We ran HSE06@PBE calculations in GPAW for 7 crystals that contain tin. The table shows the resulting minimum direct gaps. Before these calculations, all structures had been relaxed with PBE. Mean atomic masses were not calculated. They were taken from the formulas.

\begin{tabular}{lrr}
\hline
crystal & minimum direct gap (eV) & mean atomic mass (u) \\
\hline
Rb2SnI6 (Fm-3m) & 0.814 & 117 \\
CdSnO2 (I4mm) & 1.300 & 66 \\
Si2Sn (I-4m2) & 0.826 & 58 \\
WSnO5 (Pmn2\_1) & 3.035 & 55 \\
KLaSn2O6 (P4/mmm) & 3.283 & 51 \\
Na2Sn2O3 (R-3m) & 2.170 & 47 \\
KYSn2O6 (P4/mmm) & 3.511 & 46 \\
\hline
\end{tabular}

Where the mean atomic mass is higher, the minimum direct gap is usually smaller. The tendency does not hold for CdSnO2 compared with Si2Sn. CdSnO2 has the higher mean atomic mass, 66 u against 58 u. Its minimum direct gap of 1.300 eV is still larger than the 0.826 eV of Si2Sn. The largest minimum direct gap in the table belongs to KYSn2O6, at 3.511 eV. The smallest belongs to Rb2SnI6, at 0.814 eV.